### Computed volume per atom and transverse speed of sound of crystals that contain barium

Calculations with r2SCAN in VASP 6.6.1 were carried out for 15 crystals that contain barium. The table lists the resulting volume per atom and transverse speed of sound. Unlike the other columns, the mean atomic mass came directly from the composition.

\begin{tabular}{lrrr}
\hline
crystal & volume per atom (Å³) & mean atomic mass (u) & transverse speed of sound (km/s) \\
\hline
BaSiO3 (cubic perovskite) & 10.90 & 42.68 & 4.60 \\
BaB6 (Pm-3m) & 11.11 & 28.88 & 5.67 \\
BaGeO3 (cubic perovskite) & 12.05 & 51.59 & 4.15 \\
Ba2NiWO6 (Fm-3m) & 13.18 & 61.32 & 3.03 \\
BaNb2PbO6 (Fm-3m) & 13.57 & 62.63 & 2.97 \\
BaTiF6 (R-3m) & 14.26 & 37.40 & 2.52 \\
Ba2ZrPbO6 (P4/mmm) & 15.36 & 66.91 & 3.48 \\
BaSbPO2 (P4/mmm) & 18.29 & 64.41 & 3.17 \\
Ba2AlOsSe6 (Fm-3m) & 25.19 & 96.57 & 1.93 \\
BaSi2 (P4\_132) & 25.47 & 64.50 & 3.03 \\
BaIn3 (Cu3Au type) & 31.16 & 120.45 & 1.85 \\
BaCl2 (fluorite) & 33.41 & 69.41 & 1.93 \\
BaSrPb4 (P2\_1/m) & 36.53 & 175.62 & 1.45 \\
BaSe (rock salt) & 37.13 & 108.15 & 2.19 \\
BaPb2 (CdI2 type) & 37.99 & 183.91 & 1.45 \\
\hline
\end{tabular}

Of the entries, 6 contain oxygen. Their mean transverse speed of sound was 3.57 km/s, against 2.45 km/s for the others. Crystals with a larger volume per atom generally had a lower transverse speed of sound. Against the tendency, BaSbPO2 shows a larger volume per atom than BaNb2PbO6 (18.29 Å³ vs. 13.57 Å³), while its transverse speed of sound is higher (3.17 km/s vs. 2.97 km/s).